Crystals of space group Amm2: calculated mean nearest-neighbour distance and density

The values below are mean nearest-neighbour distance and density of 15 crystals of space group Amm2, computed with optB88-vdW as implemented in VASP. Unlike the other columns, the mean atomic mass comes directly from the formula, not from the calculations.

```
crystal,mean atomic mass (u),mean nearest-neighbour distance (Å),density (g/cm³)
AlBAsN,32,1.675,3.2
Mo3B2C,54,1.902,8.0
MnNi,57,2.490,8.4
Ta3B2C,96,1.967,13.1
InBAsN,54,1.738,4.5
YScSb4,103,3.111,6.5
GaBAsN,42,1.686,4.2
BaSrZn2O4,52,2.162,5.9
Ti3CoPd2Ge3,70,2.496,7.7
Ti3Ag5,85,2.834,8.2
InAuBrCl,107,2.526,6.9
Nb3B2C,52,1.963,7.0
Ti3Al4Mo3,54,2.552,5.7
Hf3Ti2NbN6,67,2.168,10.2
InAgBrCl,85,2.808,5.1
```

The mean nearest-neighbour distance ranges from 1.675 Å for AlBAsN to 3.111 Å for YScSb4. Where the mean atomic mass is higher, the mean nearest-neighbour distance is usually larger too. The tendency does not hold for Ta3B2C and Ti3Al4Mo3. With 96 u against 54 u, Ta3B2C leads in mean atomic mass, while its mean nearest-neighbour distance of 1.967 Å is smaller than the 2.552 Å of Ti3Al4Mo3.